In this exercise we look at 13 crystals of three elements. Their band gap and effective electron mass were calculated with LDA, using GPAW, and are listed in the table. Before these calculations, the structures had been relaxed with another method, HSE06.

| crystal | structure | band gap (eV) | electron mass (mₑ) |
|---|---|---|---|
| Ga2AsP | P2_1/m | 0.4 | 0.181 |
| Ba2HfSe4 | I4/mmm | 0.4 | 0.203 |
| Al2AsP | P2_1/m | 0.4 | 0.189 |
| BaW2Se6 | C2/m | 0.4 | 0.389 |
| BaW2S6 | C2/m | 0.5 | 0.572 |
| NbCoSi | half-Heusler | 0.8 | 0.205 |
| Ge3Se5O | P1 | 0.9 | 0.549 |
| NbCoGe | half-Heusler | 1.1 | 0.234 |
| Mg2TeS | Cm | 1.8 | 0.226 |
| CuScO2 | R-3m | 2.2 | 0.698 |
| GaBN2 | P-4m2 | 3.1 | 0.454 |
| GaSiO3 | P-31m | 3.8 | 0.397 |
| SiC2N4 | Pn-3m | 4.2 | 1.171 |

In most cases, a crystal with a larger band gap also has a larger effective electron mass. The tendency does not hold for Mg2TeS and BaW2S6: Mg2TeS has the larger band gap, 1.8 eV against 0.5 eV, but a smaller effective electron mass, 0.226 mₑ against 0.572 mₑ.